The following table contains 8 crystals of space group I4mm. For each, the elastic constant C44, effective electron mass, formation energy and Young's modulus were computed with PBEsol in the unnamed plane-wave code.

| crystal | C44 (GPa) | electron mass (mₑ) | formation energy (eV/atom) | Young's modulus (GPa) |
|---|---|---|---|---|
| Na2TlAgO2 | 3 | 0.77 | −0.8124 | 28.89 |
| KNa2AgO2 | 1 | 0.71 | −0.9985 | 21.51 |
| BaSr2CaSb2O | 19 | 0.19 | −1.6094 | 58.89 |
| BaSr3Sb2O | 21 | 0.17 | −1.6392 | 64.04 |
| Sr2Ca2BiSbO | 26 | 0.16 | −1.6574 | 78.59 |
| BaCa3Sb2O | 21 | 0.16 | −1.6842 | 64.72 |
| BaSrCa2Sb2O | 23 | 0.14 | −1.7029 | 72.32 |
| LaBiTeO2 | 22 | 0.17 | −1.9792 | 87.73 |

The Young's modulus ranges from 21.51 GPa for KNa2AgO2 to 87.73 GPa for LaBiTeO2. A higher Young's modulus mostly goes together with a higher elastic constant C44 in this table. The tendency does not hold for LaBiTeO2 and Sr2Ca2BiSbO: with 87.73 GPa the Young's modulus of LaBiTeO2 is higher than the 78.59 GPa of Sr2Ca2BiSbO, while the elastic constant C44 of LaBiTeO2, 22 GPa, is lower than that of Sr2Ca2BiSbO, 26 GPa. The 5 crystals that contain antimony have a mean Young's modulus of 67.71 GPa, compared with 46.04 GPa for the remaining ones.